Crystals that contain oxygen and their minimum direct gaps

For 15 crystals that contain oxygen we calculated the minimum direct gaps with HSE06 in PySCF 2.15.1, and the table collects those values. We took the structures as relaxed with PBEsol and then ran the calculations on them. The mean atomic mass column is just worked out from the formula of each crystal.

```
crystal          structure  mean atomic mass (u)  minimum direct gap (eV)
BSbO4                  I-4                 32.76                     4.84
SrHfO3                P4mm                 62.82                     5.84
SnO2              P4_2/nmc                 50.24                     2.35
HfGeO4               P-4m2                 52.52                     2.51
HfO2              P4_2/nmc                 70.16                     6.48
K2BaGeO4               I-4                 44.02                     4.50
Tl3SbO3                R3m                111.84                     2.24
RbBrO3                 R3m                 42.67                     5.22
BPO4                   I-4                 17.63                     9.54
TiO2                rutile                 26.62                     3.24
SnO2              P4_2/mnm                 50.24                     2.36
LaScO3    cubic perovskite                 46.37                     4.04
LaScO3                P3m1                 46.37                     5.34
SrHfO3                 R3m                 62.82                     5.87
SiGeN2O                 Cm                 28.95                     5.50
```

For minimum direct gap and mean atomic mass, there's no clear pattern across the table. The minimum direct gap spans from 2.24 eV for Tl3SbO3 up to 9.54 eV for BPO4.